Values of formation energy, maximum atomic spin moment, mean nearest-neighbour distance and density for 9 crystals that contain lanthanum. They were calculated in Quantum ESPRESSO 7.5 with PBE.

```
crystal,formation energy (eV/atom),max. spin moment of an atom (μB),mean nearest-neighbour distance (Å),density (g/cm³)
Ca2LaFeO6 (R-3),-2.39,2.33,2.0352,4.56
NaLaVO4 (I4mm),-2.63,0.60,2.0444,5.22
Ca2LaRuO6 (R-3),-2.38,1.56,2.0982,4.82
La2TiVO6 (P4/mmm),-3.03,1.22,2.1212,6.44
Ba2LaFeO6 (Fm-3m),-2.40,2.34,2.1542,6.20
LaFeBi2O6 (R3),-1.66,3.75,2.1669,7.59
Ba2LaIrO6 (R-3),-2.29,0.87,2.1932,7.24
LaCoNiGe2 (P4/nmm),-0.61,0.65,2.5519,7.61
LaFe4Sb12 (Im-3),-0.20,0.33,2.6092,7.78
```

- The mean nearest-neighbour distance of LaFe4Sb12 is 2.6092 Å, the largest here. The mean nearest-neighbour distance of Ca2LaFeO6 is 2.0352 Å, the smallest here.
- A higher density mostly goes with a larger mean nearest-neighbour distance in this table.
- NaLaVO4 goes against this: its density is higher than that of Ca2LaRuO6 (5.22 g/cm³ against 4.82 g/cm³), yet its mean nearest-neighbour distance is smaller (2.0444 Å against 2.0982 Å).